This table covers change in volume per atom and distance to the site's neighbours for 10 point defects in crystals that contain germanium. The numbers come from calculations. They were run in CP2K 2026.2 with LDA.

```
crystal,crystal structure,defect,change in volume (%),mean distance to neighbours (Å)
Si2Ge5C,P3m1,5% In,1.281,2.15
Ge2BiSbTe5,Cm,"Si-doped, cell of 36 atoms",-1.485,2.88
Si4GeSn3,P-43m,12.5% Ga,0.695,2.52
Ge4SnTe5,R3m,6.67% I,-0.174,3.17
GeO2,P4_2/mnm,"Se-doped, cell of 48 atoms",1.719,1.98
Ge2As2Te5,P-3m1,"Bi-doped, cell of 36 atoms",0.758,3.05
GeTe,R3m,"Se-doped, cell of 32 atoms",-0.935,2.90
ZnCu2GeSe4,I-42m,12.5% Pb,5.027,2.80
GeSb2Te3Se,Pm,"P-doped, cell of 28 atoms",-1.934,2.48
Si3Ge,P-6m2,16.7% P,-0.583,2.33
```

In this set, the change in volume per atom does not follow the distance to the site's neighbours in any clear way. Group the crystals by whether they contain tellurium. The 5 that do average -0.754 % in change in volume per atom. The others average 1.628 %.